For 8 films with (110) faces, the electron affinity, minimum direct gap and ionisation energy were computed with WC using GPAW, and the results are collected in the following table. The geometries were taken from an earlier relaxation with r2SCAN.

| crystal | crystal structure | film | electron affinity (eV) | minimum direct gap (eV) | ionisation energy (eV) |
|---|---|---|---|---|---|
| TiRuTe(110) | half-Heusler | 8.6 Å | 3.827 | 0.265 | 4.09 |
| PbSe(110) | rock salt | 8.6 Å | 3.459 | 1.121 | 4.51 |
| BeS(110) | zinc blende | 5.2 Å | 2.420 | 4.203 | 6.33 |
| GaAs(110) | zinc blende | 10.1 Å | 4.213 | 1.047 | 4.94 |
| ZnSnAs2(110) | I-42d | 10.3 Å | 4.567 | 0.408 | 4.87 |
| BeSiAs2(110) | I-42d | 15.1 Å | 4.774 | 1.042 | 5.16 |
| CsTlICl(110) | P4mm | 13.7 Å | 1.968 | 3.041 | 5.01 |
| AgInTe2(110) | I-42d | 9.1 Å | 4.143 | 1.056 | 5.20 |

Of the crystals listed, BeS(110) has the largest minimum direct gap, 4.203 eV, and TiRuTe(110) has the smallest minimum direct gap, 0.265 eV. An inverse relation between electron affinity and minimum direct gap is observed: a larger electron affinity mostly goes with a smaller minimum direct gap. This does not hold for GaAs(110) compared with TiRuTe(110). With a larger electron affinity, 4.213 eV versus 3.827 eV, GaAs(110) nonetheless has a larger minimum direct gap, 1.047 eV versus 0.265 eV.